Table of maximum zone-centre phonon frequency without LO shift and formation energy for crystals that contain nickel

This table gives maximum zone-centre phonon frequency without LO shift and formation energy for 14 crystals that contain nickel. They were computed in UPET 0.3.1 at the PET-OMat-S level.

| crystal | structure | max. phonon at Γ, no LO shift (cm⁻¹) | formation energy (eV/atom) |
|---|---|---|---|
| HfNiSi2 | Pmm2 | 471 | −0.425 |
| Cr2NiS4 | spinel | 365 | −0.635 |
| Al3FeNi3Ag | P4mm | 345 | −0.384 |
| Co2NiIrAs2 | P-62m | 295 | −0.043 |
| FeNiMo | P3m1 | 267 | 0.206 |
| MnFeNiPt | Pmmm | 263 | −0.168 |
| NiIrGe2 | P2_1/m | 262 | −0.318 |
| Co2NiGe6 | P-3m1 | 254 | −0.155 |
| Co2NiGe | Heusler | 254 | −0.095 |
| Co2NiRu3 | Cmmm | 240 | 0.175 |
| Ni5AuSn2 | Amm2 | 235 | −0.111 |
| In2Ni2AgAu | P-6m2 | 193 | 0.081 |
| InNiAu | P6_3/mmc | 185 | 0.016 |
| Ni2WSb | Heusler | 157 | 0.398 |

Across the table, the maximum zone-centre phonon frequency without LO shift tends to be lower in crystals whose formation energy is higher. FeNiMo departs from this pattern relative to Ni5AuSn2. Its formation energy is higher, 0.206 eV/atom against −0.111 eV/atom, while its maximum zone-centre phonon frequency without LO shift is higher, 267 cm⁻¹ against 235 cm⁻¹. Averaged over the 3 crystals that contain gold, the maximum zone-centre phonon frequency without LO shift is 204 cm⁻¹. For the rest it is 288 cm⁻¹.

Calculations of this kind do not show whether all of these crystals can be made. Some exist only on paper.